For 10 crystals of space group Pm-3m I calculated the lattice parameter a and extinction coefficient at 193 nm with PBEsol, using VASP. The results are in the table below. Mean atomic masses are not from the calculations but from the formulas.

| crystal | a (Å) | extinction coefficient at 193 nm | mean atomic mass (u) |
|---|---|---|---|
| Lu3ScSb4 | 5.955 | 2.1 | 132.11 |
| ZnPb3Se4 | 5.945 | 1.5 | 125.36 |
| CdHg3S4 | 5.451 | 1.6 | 105.30 |
| Al8Pt7Ru | 6.092 | 1.7 | 105.16 |
| Al8Pt5Ru3 | 6.032 | 1.8 | 93.40 |
| Al8Pt3Ru5 | 5.981 | 1.5 | 81.65 |
| Ca3SnO | 4.779 | 1.7 | 50.99 |
| Zr3VN4 | 4.476 | 1.8 | 47.58 |
| ZrV3N4 | 4.230 | 2.0 | 37.51 |
| Ca3SiO | 4.657 | 1.6 | 32.86 |

I would not tell Lu3ScSb4 and Al8Pt3Ru5 apart by lattice parameter a (5.955 Å and 5.981 Å), but their extinction coefficient at 193 nm values, 2.1 and 1.5, differ clearly. Between lattice parameter a and extinction coefficient at 193 nm there is no clear pattern in this table.